Films with (11-20) faces: ionisation energy and minimum direct gap

This table records the ionisation energy and minimum direct gap obtained for 18 films with (11-20) faces. All values were calculated with HSE06 in VASP. These calculations started from structures that had already been relaxed with PBEsol.

```
crystal,crystal structure,film,ionisation energy (eV),minimum direct gap (eV)
KScO2(11-20),R-3m,8.0 Å,4.6,3.52
CaMgTe2(11-20),P3m1,7.1 Å,5.8,3.26
ScAlN2(11-20),P3m1,5.0 Å,4.9,2.82
Al2CS(11-20),R3m,3.4 Å,5.3,2.65
GaIn2As2P(11-20),P3m1,4.2 Å,5.6,2.50
Al2AsP(11-20),P3m1,9.8 Å,6.0,2.47
In3SbP2(11-20),P3m1,4.3 Å,5.6,2.41
Al5As2P3(11-20),R3m,7.9 Å,6.1,2.19
In2SbAs(11-20),R3m,4.5 Å,5.3,2.15
GaAs(11-20),wurtzite,10.0 Å,5.5,2.13
Pb2SeS(11-20),P3m1,10.1 Å,4.8,2.03
GaAlAs2(11-20),P3m1,6.0 Å,5.8,1.98
GaInAs2(11-20),P3m1,8.3 Å,5.5,1.93
Al4C3(11-20),R-3m,8.3 Å,5.2,1.92
Al2PN(11-20),R3m,10.3 Å,5.3,1.62
GaInSb2(11-20),R3m,8.9 Å,4.9,1.52
Hg3Te2Se(11-20),P3m1,6.8 Å,5.5,1.38
Al2GaSb3(11-20),P3m1,6.5 Å,5.2,0.83
```

In these results, minimum direct gap and ionisation energy did not appear to be related in any clear way. The 4 crystals that contain antimony had a mean minimum direct gap of 1.73 eV, the others one of 2.31 eV.